**Computed density, Poisson's ratio and Young's modulus in crystals of four elements**

The table below lists the density, Poisson's ratio and Young's modulus of 13 crystals of four elements, which I calculated with PET-MAD-S 1.6 in UPET 0.3.1.

```
crystal            density (g/cm³)  Poisson's ratio  Young's modulus (GPa)
HfTi2VSi8 (C222)              5.42           0.1730                 266.84
HfTiNb2N4 (Pmm2)              9.05           0.1886                 439.76
ZrHf4C4N (Imm2)              11.56           0.1924                 405.14
AlGaTeS2 (P4_3)               3.71           0.2046                  55.98
Zr2Nb2Si3Ge (Pm)              6.55           0.2523                 225.60
RbKTiCl6 (F-43m)              2.62           0.2800                  19.74
Al3GaIn2N6 (P3m1)             5.26           0.2849                 231.33
Cs2MgZnF6 (Fm-3m)             5.25           0.2926                  92.22
Zr2HfTa2N5 (R-3m)            11.51           0.3004                 288.23
AlGa3Sb2N2 (Cm)               5.74           0.3014                 101.81
MgCdHgS3 (P3m1)               4.85           0.3754                  42.87
LiCuBrCl (P3m1)               3.60           0.3806                  27.07
Cd3HgTe2S2 (P3m1)             5.90           0.3878                  31.07
```

As a rough rule, the higher the Young's modulus, the higher the density, with some exceptions. I would point to Al3GaIn2N6 and Cd3HgTe2S2 as a case that goes against this. Although Al3GaIn2N6 has the higher Young's modulus (231.33 GPa, compared with 31.07 GPa), its density (5.26 g/cm³) is lower than that of Cd3HgTe2S2 (5.90 g/cm³).